For 9 crystals of space group P3m1, the minimum direct gaps were computed at the G0W0@LDA level in ABINIT and are listed here. All calculations started from structures that had been relaxed with r2SCAN. We did not compute the mean atomic mass. It was obtained from the chemical formula.

| crystal | mean atomic mass (u) | minimum direct gap (eV) |
|---|---|---|
| Al3InN4 | 31 | 2.63 |
| YAlO3 | 33 | 4.80 |
| Al2InAs3 | 66 | 1.16 |
| Zn3SeS2 | 57 | 2.29 |
| YScO3 | 36 | 6.04 |
| ScAl3N4 | 23 | 4.43 |
| Cd3SeS2 | 80 | 1.18 |
| InAlSb2 | 96 | 0.80 |
| AlBN2 | 16 | 6.79 |

On the whole, the minimum direct gap tended to be smaller where the mean atomic mass was higher. Comparing YScO3 with Al3InN4 gave an exception. YScO3 had a higher mean atomic mass, 36 u against 31 u, and still a minimum direct gap that was larger, 6.04 eV against 2.63 eV. At the top of the range for minimum direct gap was AlBN2 with 6.79 eV. At the bottom was InAlSb2 with 0.80 eV. The 3 crystals that contain indium had a mean minimum direct gap of 1.53 eV, the others one of 4.25 eV.